# Crystals that contain antimony: band gaps

The table lists the band gaps of 11 crystals that contain antimony, calculated with r2SCAN+D3(BJ) in VASP 6.6.1. Geometries were relaxed with PBE+D3(BJ) in a preceding step. Mean atomic mass comes from the formula, not from the calculations.

| crystal | mean atomic mass (u) | band gap (eV) |
|---|---|---|
| Bi2Sb2Te3Se3 (Cm) | 128.12 | 0.282 |
| BiSbBr (Cm) | 136.88 | 0.216 |
| BiSbTe3 (P2_1/m) | 142.71 | 0.247 |
| BiSbSe2 (P3m1) | 122.17 | 0.000 |
| AlSb2AsP2 (Cm) | 67.90 | 0.412 |
| AgSbCl4 (C2/m) | 61.91 | 1.916 |
| Sb2Te3 (C2/c) | 125.26 | 0.000 |
| CuBiSbCl (P3m1) | 107.43 | 0.670 |
| Sb2Se3 (C2/m) | 96.09 | 0.369 |
| BiSbSe3 (R3m) | 113.53 | 0.154 |
| Sb8Se5S7 (Pm) | 79.67 | 1.096 |

- The 6 crystals that contain bismuth have a mean band gap of 0.262 eV, the others one of 0.759 eV.
- Where the mean atomic mass is higher, the band gap is mostly smaller.
- BiSbTe3 runs against this: its mean atomic mass is higher than that of BiSbSe2 (142.71 u against 122.17 u), but its band gap is larger (0.247 eV against 0.000 eV).

Some of these crystals exist only on paper, and calculations of this kind cannot show whether all of them can be made.